### Mean nearest-neighbour distance, density and formation energy in crystals of space group P4/mmm

The following table contains the mean nearest-neighbour distance, density and formation energy of 11 crystals of space group P4/mmm. None of the values are measured. They were obtained from calculations with PBEsol in Quantum ESPRESSO 7.5.

```
crystal,mean nearest-neighbour distance (Å),density (g/cm³),formation energy (eV/atom)
TiCrCN,2.051,5.746,-0.7710
FeCo2Pd,2.554,9.838,0.0327
Sc5AlN6,2.148,4.324,-1.9229
Sr2NbSnO6,2.186,6.000,-2.5845
Cu2ClF,2.229,5.659,-0.5092
PtW2Si5,2.649,10.441,0.1503
RbLiTa2O6,2.151,7.261,-2.6457
Ba2HfTiO6,2.169,7.322,-3.3427
PtRuW6,2.780,18.983,0.1235
YInN2,2.383,7.107,-0.8348
YVRu2,2.671,8.929,-0.2013
```

In this set, PtRuW6 stands at the top in mean nearest-neighbour distance, with 2.780 Å, and TiCrCN at the bottom, with 2.051 Å. As a rule, though not without exceptions, the crystals whose mean nearest-neighbour distance is larger are also those whose density is higher. The comparison of Cu2ClF with RbLiTa2O6 runs against this pattern. Although Cu2ClF has a larger mean nearest-neighbour distance (2.229 Å versus 2.151 Å), its density of 5.659 g/cm³ is lower than that of RbLiTa2O6 (7.261 g/cm³).